The following table gives calculated values for the outward shift of the neighbours, maximum shift of a host atom and density of states near the Fermi level of 6 point defects in crystals that contain nitrogen. The calculations were carried out in Quantum ESPRESSO with PBEsol.

| crystal | crystal structure | defect | mean outward shift of neighbours (Å) | max. shift of a host atom (Å) | DOS within 0.4 eV of the Fermi level (states/eV per atom) |
|---|---|---|---|---|---|
| V2N | P-31m | N vacancy (site 2 of 2), cell of 26 atoms | 0.0 | 0.02 | 0.697 |
| Hf2Ti2NbN5 | Cm | Ti-on-Hf antisite (site 2 of 2), cell of 30 atoms | 0.0 | 0.07 | 0.385 |
| Ta2NbN3 | P-6 | Nb vacancy, cell of 35 atoms | 0.1 | 0.09 | 0.199 |
| ZrTiN2 | R-3m | Ti vacancy, cell of 31 atoms | 0.1 | 0.10 | 0.328 |
| NbN | NiAs type | Nb vacancy, cell of 35 atoms | 0.1 | 0.11 | 0.265 |
| Hf2NbN3 | Immm | Hf vacancy, cell of 29 atoms | 0.1 | 0.14 | 0.325 |

There is a general tendency for the outward shift of the neighbours to be larger where the maximum shift of a host atom is larger. Among these crystals, the maximum shift of a host atom is largest for the Hf vacancy in Hf2NbN3 and smallest for the N vacancy in V2N, with values of 0.14 Å and 0.02 Å respectively.